Calculated density, formation energy and mean nearest-neighbour distance for crystals of space group R-3c

This table covers 16 crystals of space group R-3c. It shows density, formation energy and mean nearest-neighbour distance. These were computed with PBEsol, using VASP 6.6.1.

| crystal | density (g/cm³) | formation energy (eV/atom) | mean nearest-neighbour distance (Å) |
|---|---|---|---|
| Al2S3 | 2.9 | -1.1009 | 2.371 |
| Al5Co | 3.7 | -0.0814 | 2.676 |
| CrF3 | 3.9 | -2.6102 | 1.902 |
| NbAl5 | 3.9 | -0.2449 | 2.737 |
| Al5Rh | 4.4 | -0.2851 | 2.703 |
| NiCO3 | 4.5 | -1.1748 | 1.444 |
| LiNbSe3 | 5.1 | -0.7063 | 2.527 |
| AlInSe3 | 5.6 | -0.5279 | 2.547 |
| LuBSe3 | 5.9 | -0.8019 | 2.116 |
| Al5Ir | 6.1 | -0.2642 | 2.682 |
| KBiO3 | 6.7 | -1.1839 | 2.229 |
| Zr3N2 | 7.1 | -1.6146 | 2.249 |
| Fe2Se3 | 7.4 | -0.3361 | 2.345 |
| Mn2FeTe3 | 8.0 | 0.0092 | 2.631 |
| CrMo2N3 | 8.6 | -0.6233 | 2.093 |
| Bi2O3 | 9.7 | -1.2657 | 2.268 |

Crystals with a larger mean nearest-neighbour distance mostly have a higher formation energy as well. Compare Bi2O3 with CrMo2N3. Bi2O3 has the larger mean nearest-neighbour distance: 2.268 Å against 2.093 Å. Its formation energy is lower, though: -1.2657 eV/atom against -0.6233 eV/atom. A further exception is Al5Rh compared with Mn2FeTe3. Al5Rh has a larger mean nearest-neighbour distance (2.703 Å vs. 2.631 Å), but its formation energy is lower (-0.2851 eV/atom vs. 0.0092 eV/atom). 6 crystals here contain aluminium. Their mean formation energy is -0.4174 eV/atom. For the others, it is -1.0308 eV/atom.